Below are formation energy, Poisson's ratio, longitudinal speed of sound and shear modulus of 6 crystals that contain bismuth. All values were calculated with r2SCAN in the unnamed code.

```
crystal             formation energy (eV/atom)  Poisson's ratio  longitudinal speed of sound (km/s)  shear modulus (GPa)
Cd2BiSbO6 (R3)                          -1.393            0.346                                4.80                 43.1
CdBiO3 (R3)                             -1.150            0.351                                4.44                 38.5
In4BiAs3 (P-43m)                        -0.278            0.293                                3.71                 24.3
In4Bi3As (P-43m)                        -0.130            0.304                                3.09                 18.1
PtBi (NiAs type)                        -0.277            0.372                                3.35                 33.3
InBi (zinc blende)                      -0.083            0.302                                2.89                 16.5
```

Sorting by formation energy gives the sequence by longitudinal speed of sound backwards. InBi has the highest formation energy at -0.083 eV/atom. Cd2BiSbO6 has the lowest formation energy at -1.393 eV/atom. For the 3 crystals that contain indium, mean formation energy is -0.164 eV/atom. For all others it is -0.940 eV/atom.